Crystals of space group P-4m2: elastic constant C12 and elastic constant C33

The elastic constant C12 and elastic constant C33 of 10 crystals of space group P-4m2 were obtained from MACE-MPA-0+D3(BJ) calculations run in MACE 0.3.16, and the results are tabulated here.

```
crystal	C12 (GPa)	C33 (GPa)
GaAlP2	43.1	127.7
InAlSb2	25.9	67.0
In2SbP	33.8	64.6
AlTlSb2	31.6	63.7
Al3BP2N2	58.5	203.6
AlBP2	31.2	181.3
NaTiCuN2	90.2	94.5
LiInSe2	17.5	46.8
Hf4Ti2SiGeO16	93.9	423.2
Al2GaInSb4	25.7	74.2
```

In most cases, a higher elastic constant C33 went with a higher elastic constant C12. The tendency did not hold for Al2GaInSb4 and AlTlSb2. Al2GaInSb4 had an elastic constant C33 of 74.2 GPa and an elastic constant C12 of 25.7 GPa, while AlTlSb2 had 63.7 GPa and 31.6 GPa, so the higher elastic constant C33 came with the lower elastic constant C12.

Another exception concerned AlBP2 and In2SbP. Although AlBP2 had the higher elastic constant C33, at 181.3 GPa against 64.6 GPa, its elastic constant C12 was lower, at 31.2 GPa against 33.8 GPa for In2SbP. The elastic constant C33 ranged from 46.8 GPa for LiInSe2 to 423.2 GPa for Hf4Ti2SiGeO16.